Distance to the site's neighbours, density of states near the Fermi level and change in volume per atom for a set of point defects in crystals that contain germanium

The table covers 7 point defects in crystals that contain germanium. Each row gives distance to the site's neighbours, density of states near the Fermi level and change in volume per atom as calculated with PBE, using VASP 6.6.1.

```
crystal     crystal structure                                           defect  mean distance to neighbours (Å)  DOS within 0.4 eV of the Fermi level (states/eV per atom)  change in volume (%)
Si3Ge                     R-3                       As-doped, cell of 32 atoms                             2.50                                                       0.19                 0.134
SiGe2Sn                    Pm                                         16.7% As                             2.58                                                       0.20                 1.161
Pd4Si3Ge                   Pm  8.33% Sb, −3% biaxial strain in the (010) plane                             2.73                                                       0.28                 2.109
Ti2V2Si7Ge                 C2                                         7.14% Cu                             2.62                                                       0.42                 0.524
LaPt2SiGe              P4/nmm                                         12.5% Ir                             2.54                                                       0.52                -0.778
Zr4Co7Ge6               Im-3m                                           25% Hf                             2.80                                                       0.53                -0.411
BaTiGe                 P4/nmm  25% In, −1.6% biaxial strain in the (001) plane                             2.79                                                       1.32                 1.016
```

The density of states near the Fermi level is highest for BaTiGe with 25% In, at 1.32 states/eV per atom, and lowest for As-doped Si3Ge, at 0.19 states/eV per atom. Crystals with a higher density of states near the Fermi level mostly have a larger distance to the site's neighbours as well, though not without exception. Against this tendency, LaPt2SiGe with 12.5% Ir has a higher density of states near the Fermi level than Pd4Si3Ge with 8.33% Sb (0.52 states/eV per atom against 0.28 states/eV per atom) and yet a smaller distance to the site's neighbours (2.54 Å against 2.73 Å).